## Computed density of states near the Fermi level and lattice parameter a for crystals with the half-Heusler structure

Collected here are the density of states near the Fermi level and lattice parameter a of 17 crystals with the half-Heusler structure. None of the values is taken from experiment, since each was obtained in a PBEsol calculation with VASP 6.6.1.

```
crystal,DOS within 0.2 eV of the Fermi level (states/eV per atom),a (Å)
LiAlGe,0.03,5.9561
LiGaGe,0.03,5.9377
LiInGe,0.04,6.2894
MgAgAs,0.11,6.1975
LiTlGe,0.13,6.4258
InCuAu,0.39,6.1712
LiPtSi,0.44,5.6705
PdSiC,0.47,5.3886
PdSiAs,0.53,5.9307
ScZnSb,0.74,6.3861
ScPdSn,0.94,6.3259
NiReAs,1.30,5.6029
NbPtSi,1.31,5.9450
TiAlMo,1.41,6.0415
TiCuMo,1.42,5.9153
TiRuSb,1.45,6.0846
ErHgSn,2.93,6.8458
```

The 4 crystals that contain germanium have a mean density of states near the Fermi level of 0.06 states/eV per atom, while the remaining crystals average 1.03 states/eV per atom. In the present set, the lattice parameter a varies without any clear dependence on the density of states near the Fermi level.